**Crystals of two elements: Fermi velocities**

Calculations with PBEsol+SOC in GPAW 26.7.0 supply the Fermi velocities of 11 crystals of two elements, which the following table sets side by side. Before these calculations, PBEsol relaxes the crystal structures. We take the mean atomic mass straight from each formula rather than from the calculations.

```
crystal             mean Fermi velocity (×10⁵ m/s)  mean atomic mass (u)
Cr3Ge (Cu3Au type)                            2.32                  57.2
AuPd2 (Immm)                                  3.04                 136.6
CaLa (P4/mmm)                                 3.16                  89.5
PtRh (P4/mmm)                                 3.75                 149.0
LaNi (Cmcm)                                   3.90                  98.8
AgW (Cmmm)                                    5.31                 145.9
PdTe (NiAs type)                              5.47                 117.0
AgW (R-3m)                                    5.76                 145.9
LaSi2 (I4/mmm)                                6.43                  65.0
Cu3Au (Cu3Au type)                            7.77                  96.9
Al3Au (Cu3Au type)                           11.89                  69.5
```

In these crystals, the mean atomic mass does not follow the Fermi velocity in any clear way.